### Table: band gaps for crystals of four elements

For 10 crystals of four elements, the band gaps were computed with r2SCAN in VASP. The table shows them. The geometries come from a prior relaxation with PBEsol. For completeness: the mean atomic mass is derived from the formula alone.

```
crystal     structure  mean atomic mass (u)  band gap (eV)
AuPb2SbTe5       P3m1                152.35          0.000
LaVSO2         P4/mmm                 50.78          0.000
Al4CoNiPt2     P4/mmm                 76.96          0.000
YInBN3           C2/m                 42.76          0.000
Ti3TaNb2C6      P-6m2                 48.54          0.000
Ba2NbFeO6      I4/mmm                 51.94          0.899
BaAlSiH          P3m1                 48.35          0.925
SrTaNO2        I4/mcm                 62.91          1.267
CsLaMoO5       P4/nmm                 55.97          3.454
Hf2SiGeO8        Fmm2                 48.81          4.910
```

Across these crystals, the mean atomic mass says little about the band gap. The mean band gap is 2.106 eV for the 5 crystals that contain oxygen and 0.185 eV for the remainder.